This page gives calculated mean nearest-neighbour distance, effective hole mass and effective electron mass for 16 crystals of space group Cm. The calculations were done in the unnamed code at the r2SCAN level. Keep in mind that the mean atomic mass is worked out from the formula alone.

\begin{tabular}{lrrrr}
\hline
crystal & mean nearest-neighbour distance (Å) & hole mass (mₑ) & electron mass (mₑ) & mean atomic mass (u) \\
\hline
Cd2Pb3Te3Se2 & 2.822 & 0.642 & 0.656 & 139 \\
Al2Ga3InSb6 & 2.672 & 0.085 & 0.037 & 92 \\
Tl3AsSe2S & 2.645 & 0.445 & 0.372 & 125 \\
Zn2PbTe2Se & 2.637 & 0.476 & 0.441 & 112 \\
Cd3TeSeS & 2.629 & 0.288 & 0.110 & 96 \\
AlGa4Sb3AsP & 2.504 & 0.127 & 0.194 & 78 \\
MgZn3Se4 & 2.466 & 0.399 & 0.146 & 67 \\
AlIn2As2P & 2.464 & 0.180 & 0.080 & 73 \\
AlIn3AsP3 & 2.456 & 0.215 & 0.102 & 67 \\
Si3GeSn2 & 2.450 & 0.123 & 0.216 & 66 \\
Mg4ZnHgSe2S4 & 2.450 & 0.623 & 0.244 & 54 \\
Zn5HgSe2S4 & 2.375 & 0.443 & 0.154 & 68 \\
Al6As3P2N & 2.234 & 0.402 & 0.235 & 39 \\
HfTiPb2N4 & 2.041 & 0.786 & 0.469 & 87 \\
TaVMoO8 & 1.780 & 2.323 & 1.243 & 41 \\
Al2B3P2N3 & 1.713 & 0.431 & 0.451 & 19 \\
\hline
\end{tabular}

On the whole, the effective electron mass and the effective hole mass go up together: a larger effective electron mass tends to come with a larger effective hole mass. Si3GeSn2 and Cd3TeSeS do not follow this. The effective electron mass of Si3GeSn2 is larger (0.216 mₑ versus 0.110 mₑ), but its effective hole mass of 0.123 mₑ is smaller than the 0.288 mₑ of Cd3TeSeS. Al2B3P2N3 and Mg4ZnHgSe2S4 also go against the trend: the effective electron mass of Al2B3P2N3 is larger (0.451 mₑ against 0.244 mₑ), yet its effective hole mass is smaller (0.431 mₑ against 0.623 mₑ). The 3 crystals that contain indium have a mean effective electron mass of 0.073 mₑ, the others one of 0.379 mₑ. TaVMoO8 comes out with the largest effective electron mass, at 1.243 mₑ, while Al2Ga3InSb6 has the smallest effective electron mass, at 0.037 mₑ.